This table covers 12 crystals of space group Cm that contain nitrogen. It gives their band gaps, calculated with LDA. The program was Quantum ESPRESSO. The mean atomic mass is taken directly from the formula.

```
crystal	band gap (eV)	mean atomic mass (u)
AlGa3AsPN2	0.00	46.3
Hf3Nb3CrN7	0.00	68.9
YScN2	0.00	40.5
ZrHfCN	0.00	73.9
GaInN2	0.62	53.1
Y3Ga2In3N8	1.06	53.9
ScAlN2	1.22	25.0
ScInN2	1.47	46.9
AlGa4InN6	1.72	42.1
Al2Ga3InN6	2.00	38.5
ScGaN2	2.06	35.7
AlB5N6	4.40	13.8
```

Series: ScAlN2 1.22 eV, ScGaN2 2.06 eV, ScInN2 1.47 eV. One element is replaced by the next one down its group. The band gap shows no steady trend. The mean atomic mass and the band gap tend to move in opposite directions. A higher mean atomic mass usually comes with a smaller band gap.

Compare Y3Ga2In3N8 and YScN2. The mean atomic mass of Y3Ga2In3N8 is higher: 53.9 u against 40.5 u. But its band gap is larger: 1.06 eV against 0.00 eV. Split the table. The 5 crystals that contain aluminium average 1.87 eV in band gap. The others average 0.74 eV.